### Crystals of space group F-43m: degree of spin polarisation near the Fermi level and Fermi velocity

The 6 crystals of space group F-43m in the table are listed with their degree of spin polarisation near the Fermi level and Fermi velocity. These were obtained from calculations with PBE in Quantum ESPRESSO 7.5. The geometries come from an earlier relaxation with PBEsol.

```
crystal   degree of spin polarisation (%)  mean Fermi velocity (×10⁵ m/s)
MnCoNiGe                            45.66                             3.0
ZnNiAuRh                            62.97                             1.9
MnNiAuGe                            13.97                             4.9
CoNiCuRu                            41.43                             1.5
MnNiRuGe                            33.93                             3.1
MnNiPtGe                            18.47                             4.8
```

Crystals with a higher degree of spin polarisation near the Fermi level mostly have a lower Fermi velocity. Compare MnCoNiGe with CoNiCuRu: the degree of spin polarisation near the Fermi level is 45.66 % and 41.43 %, so MnCoNiGe has the higher degree of spin polarisation near the Fermi level. The Fermi velocity of MnCoNiGe (3.0 ×10⁵ m/s) is nevertheless higher than that of CoNiCuRu (1.5 ×10⁵ m/s). Highest value of degree of spin polarisation near the Fermi level: ZnNiAuRh, 62.97 %. Lowest value: MnNiAuGe, 13.97 %.